**Computed formation energy, net spin moment per atom and density for a set of crystals of two elements**

The following table reports calculated formation energy, net spin moment per atom and density for 9 crystals of two elements, obtained with r2SCAN in the unnamed plane-wave code.

```
crystal          formation energy (eV/atom)  net moment per atom (μB)  density (g/cm³)
MoO2 (fluorite)                       -1.98                      0.67             7.12
EuPb3 (P4/mmm)                        -0.51                      0.00            10.74
VRh (CsCl type)                       -0.30                      0.98             9.17
TiAl5 (R32)                           -0.22                      0.15             3.17
FeF2 (P4_2/mnm)                       -2.37                      0.00             4.33
Fe7Ru (Fm-3m)                          0.14                      2.67             8.12
VCo (CsCl type)                       -0.17                      0.98             7.57
ThFe2 (I4/mmm)                         0.44                      1.46             9.76
CaEu (WC type)                        -0.03                      4.12             3.63
```

For the majority of entries, a crystal whose net spin moment per atom is larger than that of another also has a higher formation energy. Comparing CaEu and ThFe2 shows a deviation from this behaviour, since CaEu combines a larger net spin moment per atom (4.12 μB against 1.46 μB) with a formation energy that is lower (-0.03 eV/atom against 0.44 eV/atom).